**Band gap and ionisation energy for films with (001) faces**

The band gap and ionisation energy below were calculated for 10 films with (001) faces with PW91, using GPAW 26.7.0. The geometries come from an earlier relaxation with PBEsol.

<table>
<tr><th>crystal</th><th>crystal structure</th><th>film</th><th>band gap (eV)</th><th>ionisation energy (eV)</th></tr>
<tr><td>SnO2(001)</td><td>rutile</td><td>8.0 Å</td><td>0.6</td><td>6.5</td></tr>
<tr><td>MnO2(001)</td><td>rutile</td><td>5.7 Å</td><td>0.2</td><td>5.7</td></tr>
<tr><td>Si(001)</td><td>diamond</td><td>5.4 Å, H-capped</td><td>2.0</td><td>5.4</td></tr>
<tr><td>PbTe(001)</td><td>rock salt</td><td>9.7 Å</td><td>0.8</td><td>4.4</td></tr>
<tr><td>ZnP2(001)</td><td>P4_12_12</td><td>9.2 Å</td><td>1.4</td><td>5.1</td></tr>
<tr><td>SiO2(001)</td><td>P4_32_12</td><td>4.6 Å</td><td>1.8</td><td>6.3</td></tr>
<tr><td>PbSe(001)</td><td>rock salt</td><td>12.2 Å</td><td>0.9</td><td>4.4</td></tr>
<tr><td>Li2HIO(001)</td><td>Pnma</td><td>13.0 Å</td><td>3.8</td><td>5.9</td></tr>
<tr><td>MgZr2O5(001)</td><td>Cmcm</td><td>15.6 Å</td><td>3.6</td><td>5.4</td></tr>
<tr><td>MnWO4(001)</td><td>P2/c</td><td>7.5 Å</td><td>0.7</td><td>5.2</td></tr>
</table>

The band gap does not follow the ionisation energy in any clear way. The 6 entries that contain oxygen average 5.8 eV in ionisation energy, against 4.8 eV for all other entries.